Ionisation energy and surface energy for a set of films that contain nitrogen

We report the ionisation energy and surface energy of 13 films that contain nitrogen, calculated at the PBEsol level with VASP.

```
crystal,crystal structure,film,ionisation energy (eV),surface energy (J/m²)
CsCNO(100),Pnma,3.9 Å,5.9,0.1
HgSnN2(11-20),R3m,3.6 Å,5.4,0.7
GaAgBrN(11-20),R3m,10.0 Å,6.2,0.3
Sc2AlN3(100),Cmc2_1,16.0 Å,2.7,1.6
Sc2GaInN4(010),P2_1/m,6.3 Å,4.2,2.0
BN(110),zinc blende,7.7 Å,6.6,3.2
BaSrNF(11-20),R3m,3.8 Å,2.0,0.5
Al2GaInN4(11-20),P3m1,6.5 Å,5.6,1.7
AlB2N3(100),I-4m2,8.1 Å,5.4,2.2
ScAlN2(11-20),R-3m,6.0 Å,4.0,2.6
Sr2CN2Cl2(010),C2/m,4.2 Å,5.3,0.4
YSc4N5(100),I4/m,14.4 Å,3.5,1.7
Al2GaN3(11-20),P3m1,9.4 Å,5.7,2.3
```

Surface energies range from 0.1 J/m² for CsCNO(100) to 3.2 J/m² for BN(110). We see no systematic dependence of ionisation energy on surface energy here. A mean surface energy of 2.1 J/m² is found for the 5 crystals that contain aluminium. The remaining crystals average 1.1 J/m².